Calculated estimated Vickers hardness, mean nearest-neighbour distance, transverse speed of sound and longitudinal speed of sound for crystals that contain aluminium

We calculated the estimated Vickers hardness, mean nearest-neighbour distance, transverse speed of sound and longitudinal speed of sound of 7 crystals that contain aluminium with PBEsol. The runs were done in VASP 6.6.1. The table below collects the results. Such calculations leave open whether each of these crystals can be made. Some are so far known only on paper.

```
crystal     structure  estimated Vickers hardness (GPa)  mean nearest-neighbour distance (Å)  transverse speed of sound (km/s)  longitudinal speed of sound (km/s)
Al3Ga2AsP4        R3m                              7.07                               2.3720                               3.7                               6.599
Al5InAs6         Pmm2                              5.60                               2.4700                               3.0                               5.410
AlGa5As2N4       P3m1                              8.39                               2.0205                               3.2                               5.853
Al3GaAs3P         R3m                              6.34                               2.4221                               3.3                               5.876
Al8Sb4As3P         C2                              5.15                               2.4918                               3.0                               5.296
AlIn2AsP2       I-4m2                              5.05                               2.4839                               2.7                               5.049
AlIn3P4         P-4m2                              5.29                               2.4821                               2.9                               5.256
```

- The mean nearest-neighbour distance spans from 2.0205 Å for AlGa5As2N4 to 2.4918 Å for Al8Sb4As3P.
- A higher estimated Vickers hardness usually goes with a smaller mean nearest-neighbour distance in this set.
- An exception appears for Al8Sb4As3P and AlIn2AsP2. Their estimated Vickers hardnesses are 5.15 GPa and 5.05 GPa, so the estimated Vickers hardness of Al8Sb4As3P is higher. Their mean nearest-neighbour distances are 2.4918 Å and 2.4839 Å, so the mean nearest-neighbour distance of Al8Sb4As3P is larger.